**Crystals that contain zirconium and their calculated formation energy, density of states near the Fermi level and density**

The table gives the formation energy, density of states near the Fermi level and density calculated for 9 crystals that contain zirconium. The calculations were performed with GPAW at the PBE level.

```
crystal      structure  formation energy (eV/atom)  DOS within 0.2 eV of the Fermi level (states/eV per atom)  density (g/cm³)
ZrTaMn            Imma                      -0.145                                                      0.770            10.44
Zr3Ga2          P4/mbm                      -0.543                                                      1.121             6.84
Zr3Ti3In2C2       P4mm                      -0.551                                                      0.660             6.46
ZrVC2             R-3m                      -0.615                                                      0.461             6.31
Zr4AlCdC2        P-6m2                      -0.664                                                      0.584             6.14
ZrPdRuSi2        I-4m2                      -0.757                                                      0.441             7.48
CaZrP2            R-3m                      -1.307                                                      0.152             3.78
ZrTiN2          P4/mmm                      -1.662                                                      0.434             6.33
CsZrCl3       P6_3/mmc                      -1.737                                                      0.451             3.63
```

On the whole, crystals with a higher density of states near the Fermi level are found to have a higher formation energy. This tendency does not hold for CsZrCl3 and CaZrP2. Although CsZrCl3 has the higher density of states near the Fermi level of the two (0.451 states/eV per atom against 0.152 states/eV per atom), its formation energy, -1.737 eV/atom, is lower than that of CaZrP2, -1.307 eV/atom.